**Computed density, volume per atom and band gap in crystals of two elements**

For 9 crystals of two elements, we collect here the density, volume per atom and band gap as obtained from HISS+SOC calculations carried out in the unnamed plane-wave code. The column for mean atomic mass is derived from the chemical formula rather than from the calculations.

```
crystal          mean atomic mass (u)  density (g/cm³)  volume per atom (Å³)  band gap (eV)
SnS2 (Pbcn)                      60.9              4.7                 21.61            0.4
GeTe (R3m)                      100.1              6.0                 27.87            0.7
CdF2 (fluorite)                  50.1              6.4                 13.03            6.4
CdO (wurtzite)                   64.2              6.7                 15.99            1.9
NbAs (I4_1md)                    83.9              8.2                 17.08            0.0
PbO (rock salt)                 111.6             10.7                 17.32            0.2
Ta3Pd (Pm-3n)                   162.3             15.7                 17.12            0.0
Ta3Rh (Pm-3n)                   161.4             16.0                 16.78            0.0
Ta3Ir (Pm-3n)                   183.8             18.2                 16.80            0.0
```

A larger band gap generally goes along with a lower mean atomic mass in this set. An example of an exception is provided by PbO and NbAs. The band gap is larger for PbO (0.2 eV) than for NbAs (0.0 eV), but the mean atomic mass is higher for PbO, at 111.6 u against 83.9 u.